Results: lattice parameter c and formation energy of crystals of space group Ibam

For 7 crystals of space group Ibam, we calculated the lattice parameter c and formation energy with PBE+D3 in CP2K, and the results are collected below.

| crystal | c (Å) | formation energy (eV/atom) |
|---|---|---|
| Ca2ZnBi2 | 6.67 | -0.65 |
| NaAlHg2As2 | 6.96 | -0.20 |
| K2NaAlAs2 | 6.44 | -0.63 |
| Sr2ZnBi2 | 6.95 | -0.71 |
| Ba2HgBi2 | 7.42 | -0.73 |
| Ba2ZnBi2 | 7.19 | -0.76 |
| Sr2HgBi2 | 7.13 | -0.67 |

NaAlHg2As2 has the highest formation energy in the table, at -0.20 eV/atom, while Ba2ZnBi2 has the lowest formation energy, at -0.76 eV/atom. Broadly speaking, crystals whose formation energy is higher mostly have a smaller lattice parameter c.

One exception is NaAlHg2As2 against Ca2ZnBi2: NaAlHg2As2 has the higher formation energy (-0.20 eV/atom against -0.65 eV/atom), yet its lattice parameter c is larger, at 6.96 Å compared with 6.67 Å. Replacing one element by the one below it in its group gives the series Ca2ZnBi2 -0.65 eV/atom, Sr2ZnBi2 -0.71 eV/atom, Ba2ZnBi2 -0.76 eV/atom, and the formation energy drops each time.